The table lists the density and maximum zone-centre phonon frequency without LO shift of 16 crystals that contain tin, calculated with r2SCAN in the unnamed plane-wave code.

| crystal | structure | density (g/cm³) | max. phonon at Γ, no LO shift (cm⁻¹) |
|---|---|---|---|
| Ni3Sn4 | C2/m | 8.705 | 242.19 |
| CuPdSnSb | P3m1 | 8.684 | 216.09 |
| NiSn | NiAs type | 8.663 | 257.46 |
| NiSnC | half-Heusler | 7.452 | 248.78 |
| SnPb2Se3 | Immm | 7.408 | 130.29 |
| Cd2SnO4 | Imma | 6.904 | 614.97 |
| Ba2ZrSnO6 | P4/mmm | 6.653 | 710.96 |
| Cu2HgSnTe4 | I-42m | 6.561 | 186.78 |
| Zn2SnO4 | Imma | 6.420 | 647.70 |
| GeSn2C | P-4m2 | 6.113 | 479.24 |
| Ti3Sn | Cu3Au type | 6.079 | 249.26 |
| Si2SnCO8 | Cmmm | 4.949 | 972.90 |
| Ca2TiSnO6 | Pmm2 | 4.549 | 816.18 |
| Si4SnC5 | I-4m2 | 4.262 | 896.20 |
| Si5SnC6 | P3m1 | 4.080 | 954.01 |
| PdSnCl6 | R-3 | 3.777 | 265.65 |

At the extremes of density lie Ni3Sn4, with 8.705 g/cm³, and PdSnCl6, with 3.777 g/cm³. Crystals with a higher maximum zone-centre phonon frequency without LO shift tend to have a lower density.

Compared with Cu2HgSnTe4, NiSn has a higher maximum zone-centre phonon frequency without LO shift, 257.46 cm⁻¹ against 186.78 cm⁻¹, and nevertheless a higher density, 8.663 g/cm³ against 6.561 g/cm³. Averaged over the 3 crystals that contain nickel, the density is 8.273 g/cm³. The remaining crystals average 5.880 g/cm³.